Computed density and volume per atom of crystals of space group Pm-3n

The following 10 crystals of space group Pm-3n were calculated with r2SCAN. The program was the unnamed code. The table shows their density and volume per atom. Unlike the other columns, the mean atomic mass requires no calculation. The formula determines it.

```
crystal,mean atomic mass (u),density (g/cm³),volume per atom (Å³)
Mg,24,1.8,23.07
Mo,96,10.0,15.86
Mn,55,8.7,10.49
Sn,119,7.0,28.04
C,12,2.7,7.41
Co,59,9.6,10.22
Ru,101,12.1,13.92
Ir,192,21.6,14.79
Si,28,3.3,14.14
Bi,209,10.8,32.02
```

- The density spans a range from 1.8 g/cm³ for Mg to 21.6 g/cm³ for Ir.
- Crystals with a higher mean atomic mass tend to have a higher density as well. The rule is not strict.
- Sn is an exception. Its mean atomic mass is higher than that of Mo (119 u against 96 u). Yet its density, 7.0 g/cm³, is lower than that of Mo, 10.0 g/cm³.
- Why is Sn less dense than Mo, when its atoms are heavier? The answer lies in the volume per atom, 28.04 Å³ for Sn and 15.86 Å³ for Mo. Density is mean atomic mass divided by this volume.